Here we compare 13 crystals of space group Pm-3m by their Young's modulus and density. The values are not measured but calculated, with PBEsol in VASP.

| crystal | Young's modulus (GPa) | density (g/cm³) |
|---|---|---|
| HfRh3B | 296.93 | 12.220 |
| ZnCo3C | 322.84 | 8.430 |
| YAg3B | 92.21 | 8.138 |
| CaPb3Se4 | 74.90 | 7.301 |
| ScCo3C | 282.78 | 7.297 |
| Ge3SnTe4 | 99.52 | 6.487 |
| Sc4SbAs3 | 125.12 | 5.180 |
| RbAg3Cl4 | 28.59 | 4.876 |
| Al4As3P | 86.09 | 4.294 |
| Na3LiI4 | 25.36 | 3.872 |
| Na4I3F | 25.63 | 3.456 |
| K3TeF | 37.23 | 3.077 |
| Mg3GaAs | 39.84 | 2.934 |

There is a tendency for density and Young's modulus to go together: a higher density generally comes with a higher Young's modulus. The tendency has exceptions. One is CaPb3Se4, which has a higher density than Sc4SbAs3 (7.301 g/cm³ against 5.180 g/cm³) but a Young's modulus of 74.90 GPa, lower than the 125.12 GPa of Sc4SbAs3.